### Crystals of space group Pnma and their band gap on the k-point mesh and net spin moment per atom

VASP calculations with PBE+U supplied the band gap on the k-point mesh and net spin moment per atom of the 9 crystals of space group Pnma tabulated below. Gaps under 0.1 eV are given as zero. The column of mean atomic masses is taken from the formulas and not from the calculations.

```
crystal,gap on the k-point mesh (eV),net moment per atom (μB),mean atomic mass (u)
MnZnGeO4,1.4,0.0,36.7
LiMnAsO4,2.3,0.0,28.7
Ba2CrO4,1.9,0.3,55.8
CsCrSiO4,1.5,0.4,39.6
NaMnSiO4,0.4,0.6,24.3
GdAgSiO4,1.9,1.0,51.0
Ca2GdGaAs3,0.0,1.1,76.0
LiEuIr,0.0,2.3,117.0
EuPtSn,0.0,2.4,155.2
```

A higher mean atomic mass goes, on the whole, with a larger net spin moment per atom. Against the trend, MnZnGeO4 combines a higher mean atomic mass than NaMnSiO4 (36.7 u versus 24.3 u) with a smaller net spin moment per atom (0.0 μB versus 0.6 μB). Averaged over the 6 crystals that contain oxygen, the net spin moment per atom is 0.4 μB, against 1.9 μB for the rest.